**Crystals that contain carbon, calculated bulk modulus, maximum zone-centre phonon frequency without LO shift and Young's modulus**

All values in this table were calculated with MACE-MPA-0, using MACE 0.3.16. It covers the bulk modulus, maximum zone-centre phonon frequency without LO shift and Young's modulus of 12 crystals that contain carbon.

```
crystal     structure  bulk modulus (GPa)  max. phonon at Γ, no LO shift (cm⁻¹)  Young's modulus (GPa)
TaMo3C4         Pm-3m               359.9                                 395.6                 400.46
Ta5CrC6          Cmmm               351.7                                 641.6                 495.25
TaNb7C8          P2/m               340.5                                 672.0                 463.31
Zr2WC3         I4/mmm               315.5                                 646.5                 495.91
VCrB7C             Pm               295.1                                 837.2                 493.68
ZrC         rock salt               277.2                                 359.1                 459.77
Zr3CN2           C2/m               252.8                                 538.0                 401.43
TaV3C4          P-6m2               223.8                                 637.6                 152.53
TiZnCo6C2      P4/mmm               212.5                                 662.8                 239.20
Ti2SnCN2         P3m1               198.5                                 527.2                 206.01
NbCrAlC        P6_3mc               178.6                                 538.8                 246.18
NbSi3Ge2C2       P3m1               130.0                                 768.1                 108.75
```

The Young's modulus was highest for Zr2WC3 (495.91 GPa) and lowest for NbSi3Ge2C2 (108.75 GPa). In most cases, the crystals with the higher bulk modulus also showed the higher Young's modulus. Against the tendency, TaMo3C4 shows a higher bulk modulus than VCrB7C (359.9 GPa vs. 295.1 GPa), while its Young's modulus is lower (400.46 GPa vs. 493.68 GPa). Averaged over the 3 crystals that contain zirconium, the Young's modulus was 452.37 GPa. For the rest it was 311.71 GPa.

Calculations of this kind did not show whether all of these crystals could be synthesised, and some were known only as hypothetical structures.